## Table of distance to the site's neighbours, change in volume per atom and maximum gap near the Fermi level for titanium-doped crystals

The distance to the site's neighbours, change in volume per atom and maximum gap near the Fermi level of 14 titanium-doped crystals were calculated with LDA. The program was VASP. The results are in the table.

```
crystal     crystal structure                      defect  mean distance to neighbours (Å)  change in volume (%)  max. gap near the Fermi level (eV)
Li2TaNbO6                  R3  Ti-doped, cell of 40 atoms                           1.9551                -0.619                                3.32
LuScO3                   P3m1  Ti-doped, cell of 30 atoms                           1.9819                -0.743                                3.17
AlGa2InO6                  R3  Ti-doped, cell of 40 atoms                           2.0454                -0.819                                3.14
ScZnAlO4                  R3m  Ti-doped, cell of 28 atoms                           2.0416                -0.903                                3.11
ZrO2                   P2_1/c  Ti-doped, cell of 24 atoms                           2.0657                -1.987                                3.02
NbBO4                I4_1/amd  Ti-doped, cell of 36 atoms                           2.0454                -0.576                                2.82
SnO2                 I4_1/amd  Ti-doped, cell of 30 atoms                           1.9635                -1.560                                2.09
Li2NbBiO6                  R3  Ti-doped, cell of 40 atoms                           1.9646                -2.488                                1.86
K2TaNbO6               P4/mmm  Ti-doped, cell of 40 atoms                           1.9707                -0.643                                1.50
Al3AsP2                 I-4m2  Ti-doped, cell of 30 atoms                           2.4020                 0.495                                1.21
ScNbCo2Sb2                R3m  Ti-doped, cell of 24 atoms                           2.7559                -1.006                                0.99
Al3As2P                  P3m1  Ti-doped, cell of 36 atoms                           2.4547                 0.365                                0.98
Sc3In2N5                 Immm  Ti-doped, cell of 30 atoms                           2.1519                -0.981                                0.80
Ag3SbS3                   R3c  Ti-doped, cell of 28 atoms                           2.2842                -2.859                                0.49
```

Ti-doped ScNbCo2Sb2 has the largest distance to the site's neighbours in the table, 2.7559 Å. The smallest distance to the site's neighbours belongs to Ti-doped Li2TaNbO6, with 1.9551 Å. Crystals with a larger distance to the site's neighbours mostly have a smaller maximum gap near the Fermi level. The trend fails for Ti-doped AlGa2InO6 and Ti-doped Li2NbBiO6. Their distance to the site's neighbours values are 2.0454 Å and 1.9646 Å. Their maximum gap near the Fermi level values are 3.14 eV and 1.86 eV. The maximum gap near the Fermi level of Ti-doped AlGa2InO6 is larger, although its distance to the site's neighbours is larger. The tendency fails for Ti-doped ZrO2 and Ti-doped K2TaNbO6 too. For Ti-doped ZrO2, the distance to the site's neighbours is 2.0657 Å. For Ti-doped K2TaNbO6, it is 1.9707 Å. So Ti-doped ZrO2 has the larger distance to the site's neighbours. But the maximum gap near the Fermi level of Ti-doped ZrO2 is 3.02 eV, and that of Ti-doped K2TaNbO6 is 1.50 eV. The maximum gap near the Fermi level of Ti-doped ZrO2 is therefore larger. The distance to the site's neighbours of Ti-doped LuScO3 is 1.9819 Å, close to the 1.9646 Å of Ti-doped Li2NbBiO6. The maximum gap near the Fermi level, however, is 3.17 eV for Ti-doped LuScO3 and 1.86 eV for Ti-doped Li2NbBiO6. Split the table in two. The 9 crystals that contain oxygen have a mean distance to the site's neighbours of 2.0038 Å. The rest have 2.4097 Å.